# Table of ionisation energy and band gap for single layers that contain arsenic

Calculated ionisation energy and band gap of 10 single layers that contain arsenic (HSE06, VASP). Geometries come from a prior relaxation with PBE.

| crystal | ionisation energy (eV) | band gap (eV) |
|---|---|---|
| As2S3 | 6.654 | 3.26 |
| AsN | 5.737 | 2.88 |
| AsI3 | 6.826 | 2.87 |
| SbAsN2 | 5.494 | 2.74 |
| As4Se5S | 6.157 | 2.70 |
| As2Se3 | 6.037 | 2.58 |
| SiAs | 5.860 | 2.39 |
| GeAs | 5.634 | 2.09 |
| As | 5.004 | 1.37 |
| BiAs3Te4Se2 | 5.343 | 0.98 |

The highest ionisation energy belongs to AsI3, at 6.826 eV. The lowest ionisation energy belongs to As, at 5.004 eV. Where the ionisation energy is higher, the band gap is mostly larger as well. As4Se5S is an exception: its ionisation energy is higher than that of AsN (6.157 eV against 5.737 eV), yet its band gap is smaller (2.70 eV against 2.88 eV).